**Sheets that contain tin, calculated electron affinity and minimum direct gap**

The table lists electron affinity and minimum direct gap for 13 sheets that contain tin. All values were calculated at the HSE06@PBE level with GPAW 26.7.0. The geometries come from an earlier relaxation with r2SCAN+D3(BJ).

| crystal | form | electron affinity (eV) | minimum direct gap (eV) |
|---|---|---|---|
| HfSn2S6 | 2 layers | 5.3 | 2.3 |
| GeSn3Se8 | single layer | 5.2 | 1.2 |
| Hf2SnS6 | single layer | 5.2 | 2.6 |
| PtSn2S6 | 2 layers | 4.6 | 2.5 |
| SnF4 | 4 layers | 6.8 | 6.0 |
| PtSnSe2S2 | single layer | 4.5 | 2.3 |
| SnSe2 | parallel, Se over a deeper Se | 5.1 | 1.7 |
| ZrSn3S8 | 2 layers | 5.5 | 2.1 |
| GeSnS4 | single layer | 4.1 | 2.6 |
| Sn4TeSe4S3 | single layer | 5.1 | 1.4 |
| SnPbI6 | single layer | 5.2 | 1.6 |
| SnS2 | 5 layers | 5.0 | 2.6 |
| SnO | 3 layers | 3.1 | 2.9 |

The minimum direct gap ranges from 1.2 eV for GeSn3Se8 to 6.0 eV for SnF4. We see no clear pattern between electron affinity and minimum direct gap in this set. Among the entries, 4 contain selenium. Their minimum direct gap averages 1.6 eV, while the other crystals average 2.8 eV.